Collected here are the net spin moment per atom, density of states near the Fermi level and work function of 9 films that contain manganese. None of the values is taken from experiment, since each was obtained in an LDA calculation with GPAW 26.7.0. All calculations start from crystal structures that had been relaxed beforehand with PBEsol.

| crystal | crystal structure | film | net moment per atom (μB) | DOS within 0.2 eV of the Fermi level (states/eV per atom) | work function (eV) |
|---|---|---|---|---|---|
| MnTe(11-20) | wurtzite | 8.9 Å | 2.47 | 0.58 | 4.8 |
| MnSe(001) | – | 8 Å, Mn at the surface | 2.25 | 0.56 | 4.6 |
| MnAu4(110) | I4/m | 13.7 Å | 0.84 | 0.38 | 5.1 |
| SrMn2P2(11-20) | P-3m1 | 7.5 Å | 0.80 | 0.66 | 3.5 |
| MnAlGe(001) | P4/nmm | 5.8 Å | 0.76 | 0.54 | 4.8 |
| MnZn2Se3(001) | – | 8 Å, Zn at the surface | 0.69 | 0.38 | 4.7 |
| LiMnAs(100) | P4/nmm | 9.6 Å | 0.67 | 0.59 | 3.7 |
| TiMnFe2Sb2(110) | – | 8 Å, Mn at the surface | 0.39 | 0.96 | 4.6 |
| MnBe3(111) | Cu3Au type | 9.3 Å | 0.04 | 0.50 | 5.3 |

In the present set, the net spin moment per atom varies without any clear dependence on the density of states near the Fermi level.